# Data for crystals that contain zirconium: Fermi velocity, mean nearest-neighbour distance and density of states near the Fermi level

Listed here are the Fermi velocity, mean nearest-neighbour distance and density of states near the Fermi level of 15 crystals that contain zirconium, each value calculated with PBEsol in VASP 6.6.1.

| crystal | mean Fermi velocity (×10⁵ m/s) | mean nearest-neighbour distance (Å) | DOS within 0.2 eV of the Fermi level (states/eV per atom) |
|---|---|---|---|
| ZrC2 (P6/mmm) | 8.575 | 2.03 | 0.29 |
| ZrO (rock salt) | 8.012 | 2.27 | 0.49 |
| ZrZn2Ge (P4/mmm) | 7.424 | 2.78 | 0.31 |
| ZrHfNO (R3m) | 7.051 | 2.22 | 0.37 |
| Zr2PC (R-3m) | 6.233 | 2.42 | 0.34 |
| ZrHfC2 (R-3m) | 5.757 | 2.31 | 0.15 |
| Zr2SeN (R-3m) | 4.814 | 2.40 | 0.43 |
| ZrAs (zinc blende) | 4.374 | 2.59 | 0.69 |
| ZrPd2 (I4/mmm) | 4.072 | 2.79 | 0.62 |
| LiZr (CsCl type) | 3.299 | 2.88 | 1.02 |
| ZrMoSiC (R3m) | 3.257 | 2.29 | 0.44 |
| Zr3Cu (Cu3Au type) | 3.013 | 3.01 | 1.21 |
| ZrAg (CsCl type) | 2.910 | 2.94 | 1.50 |
| ZrTaC (P3m1) | 2.892 | 2.22 | 0.97 |
| YZrHf2 (Pmm2) | 2.800 | 3.14 | 0.82 |

The density of states near the Fermi level ranges from 0.15 states/eV per atom for ZrHfC2 to 1.50 states/eV per atom for ZrAg. As a rule, the Fermi velocity falls as the density of states near the Fermi level rises in this table, though not in every case. The tendency does not hold for ZrO and ZrHfC2. The density of states near the Fermi level of ZrO is higher (0.49 states/eV per atom against 0.15 states/eV per atom), but its Fermi velocity (8.012 ×10⁵ m/s) is higher than that of ZrHfC2 (5.757 ×10⁵ m/s).